14 films with (010) faces that contain phosphorus, minimum direct gap, ionisation energy and surface energy. All values calculated with PBEsol in Quantum ESPRESSO 7.5.

\begin{tabular}{lrrrrr}
\hline
crystal & crystal structure & film & minimum direct gap (eV) & ionisation energy (eV) & surface energy (J/m²) \\
\hline
AgPS3(010) & C2/m & 13.5 Å & 1.562 & 5.43 & 0.2 \\
Al2GaInSb2P2(010) & Cm & 10.4 Å & 0.842 & 4.66 & 0.5 \\
AlIn2Sb2P(010) & Cm & 4.4 Å & 1.526 & 5.12 & 0.5 \\
Ga2InSb2P(010) & Imm2 & 4.3 Å & 0.215 & 4.50 & 0.5 \\
Ga5As3P2(010) & Cm & 3.9 Å & 1.757 & 5.35 & 0.6 \\
AlGaAsP(010) & Pmc2\_1 & 20.4 Å & 1.164 & 5.15 & 0.6 \\
AlGaIn2P4(010) & Cm & 10.0 Å & 1.635 & 5.39 & 0.7 \\
ZnSiAsP(010) & Cc & 3.9 Å & 1.321 & 5.65 & 0.7 \\
AlGaIn3P5(010) & Imm2 & 8.1 Å & 1.377 & 5.27 & 0.8 \\
GaIn2P3(010) & Imm2 & 6.1 Å & 0.976 & 5.04 & 0.8 \\
AlGa2In2P5(010) & Imm2 & 7.9 Å & 1.411 & 5.28 & 0.8 \\
AlGa2AsP2(010) & Imm2 & 7.8 Å & 1.533 & 5.32 & 0.8 \\
Al3Ga2As2P3(010) & Cm & 7.8 Å & 1.394 & 5.44 & 0.9 \\
Al6SbAsP4(010) & Cm & 11.9 Å & 1.060 & 5.10 & 1.0 \\
\hline
\end{tabular}

Of the crystals listed, Ga5As3P2(010) has the largest minimum direct gap and Ga2InSb2P(010) the smallest. As a tendency, ionisation energy is higher in crystals whose minimum direct gap is larger. One exception: AlGa2AsP2(010), with minimum direct gap 1.533 eV, has an ionisation energy of 5.32 eV, while ZnSiAsP(010), with minimum direct gap 1.321 eV, has 5.65 eV. So AlGa2AsP2(010) has the larger minimum direct gap but its ionisation energy is lower. Mean minimum direct gap: 0.911 eV for the 4 crystals that contain antimony, 1.413 eV for the rest.